**Computed mean nearest-neighbour distance and work function for a set of films that contain platinum**

We begin with a table of 11 films that contain platinum. It shows the mean nearest-neighbour distance and work function of each crystal, calculated in GPAW with PBE.

```
crystal          crystal structure                     film  mean nearest-neighbour distance (Å)  work function (eV)
Rb2PtS2(100)                  Immm                    3.7 Å                                2.626                 3.1
TiPtSi2(010)                     –   7 Å, Ti at the surface                                2.460                 4.0
Pt2Si3(0001)              P6_3/mmc                    6.1 Å                                2.427                 4.2
Li2InPt3(11-20)                  –   8 Å, In at the surface                                2.650                 4.3
TiPt(100)                        –   9 Å, Pt at the surface                                2.683                 4.3
PtSi(001)                     Pnma                    6.0 Å                                2.430                 4.7
Au2HgPt3(110)                    –  12 Å, Hg at the surface                                2.822                 5.0
Pt4SiGe(010)                  C2/m                    8.0 Å                                2.439                 5.0
AgAu2Pt3(110)                    –  12 Å, Ag at the surface                                2.805                 5.0
Li2AuPt3(11-20)                  –   8 Å, Au at the surface                                2.572                 5.1
Pt2B(10-10)               P6_3/mmc                   10.2 Å                                2.151                 5.3
```

Among these crystals, the work function is largest for Pt2B(10-10) and smallest for Rb2PtS2(100), with values of 5.3 eV and 3.1 eV respectively. If we compare work function and mean nearest-neighbour distance, no consistent pattern emerges in this set. The 3 crystals that contain gold have a mean work function of 5.0 eV, while the others have a mean of 4.4 eV.